# Density of states near the Fermi level and lattice parameter a calculated for crystals of space group Immm that contain palladium

Listed below are 9 crystals of space group Immm that contain palladium together with their density of states near the Fermi level and lattice parameter a. Each value comes from a calculation with LDA in SIESTA.

| crystal | DOS within 0.2 eV of the Fermi level (states/eV per atom) | a (Å) |
|---|---|---|
| Ba2PdO3 | 0.16 | 3.78 |
| In2Pd | 0.22 | 3.57 |
| Co2PdSi6 | 0.27 | 3.78 |
| NiPd2Si6 | 0.29 | 3.92 |
| TiPd2 | 0.54 | 2.97 |
| TaPd2 | 0.56 | 2.82 |
| NbPd2 | 0.59 | 2.78 |
| Pd2Mo | 0.67 | 2.70 |
| PdRh2 | 1.69 | 2.69 |

In most cases, a larger lattice parameter a goes together with a lower density of states near the Fermi level. Comparing NiPd2Si6 with In2Pd shows an exception. The lattice parameter a of NiPd2Si6 is larger (3.92 Å against 3.57 Å), while its density of states near the Fermi level is higher (0.29 states/eV per atom against 0.22 states/eV per atom).